Crystals that contain tantalum: computed density of states near the Fermi level and minimum optical phonon frequency

The following density of states near the Fermi level and minimum optical phonon frequency of 9 crystals that contain tantalum were calculated with GPAW at the PBEsol level.

```
crystal,structure,DOS within 0.2 eV of the Fermi level (states/eV per atom),min. optical phonon at Γ (cm⁻¹)
TaNbN2,Pmm2,0.1,208.9
TaNbB2,Amm2,0.2,203.9
TaAs2,I4/mmm,0.4,166.9
TaNbW2,Pmmm,0.7,143.5
TaCo2Ru,P4/mmm,1.0,142.1
TaWSiC,P3m1,0.6,134.5
TaPd,P4/mmm,0.7,130.6
TaIr,P4/mmm,0.7,126.4
TaSiGe2,P-4m2,0.8,-31.4
```

The density of states near the Fermi level of TaCo2Ru, 1.0 states/eV per atom, is the highest density of states near the Fermi level listed, while that of TaNbN2, 0.1 states/eV per atom, is the lowest density of states near the Fermi level. As a rule, though not strictly, the density of states near the Fermi level falls as the minimum optical phonon frequency rises in this table. The tendency does not hold for TaCo2Ru and TaIr. With a higher minimum optical phonon frequency (142.1 cm⁻¹ against 126.4 cm⁻¹), TaCo2Ru still has a higher density of states near the Fermi level (1.0 states/eV per atom against 0.7 states/eV per atom). The comparison of TaNbW2 with TaWSiC gives one more exception. Although TaNbW2 has the higher minimum optical phonon frequency of the two, 143.5 cm⁻¹ against 134.5 cm⁻¹, its density of states near the Fermi level of 0.7 states/eV per atom is higher than the 0.6 states/eV per atom found for TaWSiC. Phonon frequencies below zero in this table are imaginary frequencies. Their presence means the structure is not stable in this form.